Data set of crystals that contain yttrium: density, density of states near the Fermi level and mean nearest-neighbour distance

For 12 crystals that contain yttrium we calculated the density, density of states near the Fermi level and mean nearest-neighbour distance with PBEsol, using GPAW 26.7.0, and collected the results in the table below. The column with the mean atomic mass was not calculated. It is simply worked out from the chemical formula.

| crystal | density (g/cm³) | DOS within 0.2 eV of the Fermi level (states/eV per atom) | mean atomic mass (u) | mean nearest-neighbour distance (Å) |
|---|---|---|---|---|
| YB6 (Pm-3m) | 3.77 | 0.1 | 21.97 | 1.8161 |
| YMoSi (P4/nmm) | 6.25 | 0.8 | 70.98 | 2.7050 |
| YZn (R-3m) | 5.33 | 1.2 | 77.14 | 2.9861 |
| YMo4N5 (P4/mmm) | 5.16 | 0.7 | 54.27 | 1.9261 |
| YAu3 (Cu3Au type) | 14.34 | 0.5 | 169.95 | 3.0303 |
| YInCu2 (Heusler) | 7.87 | 0.3 | 82.70 | 2.8301 |
| YHg (R-3m) | 8.96 | 0.9 | 144.75 | 3.1015 |
| YAg2Te2F (Cmmm) | 6.42 | 0.2 | 96.47 | 2.6826 |
| LaYCuS4 (I4mm) | 5.04 | 0.2 | 59.94 | 2.4852 |
| YCo2 (cubic Laves) | 7.81 | 1.3 | 68.92 | 2.6394 |
| YGaFe3Bi (P-6m2) | 8.69 | 0.9 | 89.19 | 2.5905 |
| Y2Al2SiGe (Amm2) | 4.72 | 0.3 | 55.42 | 2.7421 |

Across the table, a higher mean atomic mass tends to go with a larger mean nearest-neighbour distance. YGaFe3Bi and Y2Al2SiGe are an example where the tendency fails: the mean atomic mass of YGaFe3Bi is higher (89.19 u against 55.42 u), and still its mean nearest-neighbour distance, 2.5905 Å, is smaller than the 2.7421 Å found for Y2Al2SiGe. Compare YAg2Te2F with YZn as well: YAg2Te2F has the higher mean atomic mass of the two, 96.47 u against 77.14 u, and still its mean nearest-neighbour distance, 2.6826 Å, is smaller than the 2.9861 Å found for YZn. The mean nearest-neighbour distance ranges from 1.8161 Å for YB6 to 3.1015 Å for YHg.